**Table of minimum direct gap and volume per atom for crystals of space group P3m1**

Calculations with r2SCAN in VASP gave the minimum direct gap and volume per atom of 11 crystals of space group P3m1, which are listed in the table.

```
crystal	minimum direct gap (eV)	volume per atom (Å³)
HgCdTe2	0.18	35.453
LaAgSeO	0.28	23.565
Cd4TeSe2S	0.47	29.519
Zn2HgTe3	0.65	30.780
Cd4Te3Se	0.82	33.640
Ga3In3AsP5	1.02	23.377
ZnCd2HgS4	1.06	24.100
HfTi2SiC4	1.18	13.033
AlGa3P4	1.89	20.316
ZrHfTiO6	2.42	10.302
MgBeSe2	3.35	21.600
```

Of all entries, HgCdTe2 had the largest volume per atom, at 35.453 Å³, and ZrHfTiO6 the smallest, at 10.302 Å³. In most pairs of crystals, the one with the larger minimum direct gap had the smaller volume per atom. Cd4Te3Se and LaAgSeO did not fit this. The minimum direct gap of Cd4Te3Se was larger (0.82 eV against 0.28 eV), but its volume per atom, 33.640 Å³, was larger than the 23.565 Å³ of LaAgSeO. Another exception was found for MgBeSe2, which had a larger minimum direct gap than HfTi2SiC4 (3.35 eV and 1.18 eV) but a volume per atom that was larger (21.600 Å³ and 13.033 Å³). Of the crystals in the table, 4 contain tellurium. Their mean volume per atom was 32.348 Å³, against 19.470 Å³ for the others.